**Crystals of space group I4/mmm, calculated density, formation energy, density of states near the Fermi level and mean nearest-neighbour distance**

For 13 crystals of space group I4/mmm, density, formation energy, density of states near the Fermi level and mean nearest-neighbour distance were calculated with r2SCAN using the unnamed code. The results are tabulated below.

```
crystal     density (g/cm³)  formation energy (eV/atom)  DOS within 0.2 eV of the Fermi level (states/eV per atom)  mean nearest-neighbour distance (Å)
AgAu2                 15.78                      −0.036                                                       0.26                               2.8506
Hf2Mo                 12.66                       0.005                                                       1.26                               2.8391
V2Mo                   7.85                      −0.094                                                       1.18                               2.6233
YPd2Ge2                8.15                      −0.848                                                       0.48                               2.6155
ThAu2Si2              11.83                      −0.578                                                       0.28                               2.6114
Al4CoNiRu2             7.12                      −0.674                                                       0.46                               2.5260
La2CuO4                6.69                      −2.870                                                       0.11                               2.2105
Ce2CuO4                7.24                      −2.953                                                       0.52                               2.1937
Nd2CuO4                7.50                      −2.760                                                       1.25                               2.1650
Y2CuO4                 5.90                      −2.958                                                       0.10                               2.1027
Lu2CuO4                9.67                      −2.900                                                       0.09                               2.0712
Sc2CuO4                4.88                      −2.789                                                       0.09                               2.0023
ThPt2B2C              13.63                      −0.732                                                       0.42                               1.9557
```

The formation energy ranges from −2.958 eV/atom for Y2CuO4 to 0.005 eV/atom for Hf2Mo. In most cases, the mean nearest-neighbour distance increases as the formation energy does. An exception: the formation energy of ThPt2B2C is higher than that of Ce2CuO4 (−0.732 eV/atom against −2.953 eV/atom), whereas its mean nearest-neighbour distance is smaller (1.9557 Å against 2.1937 Å).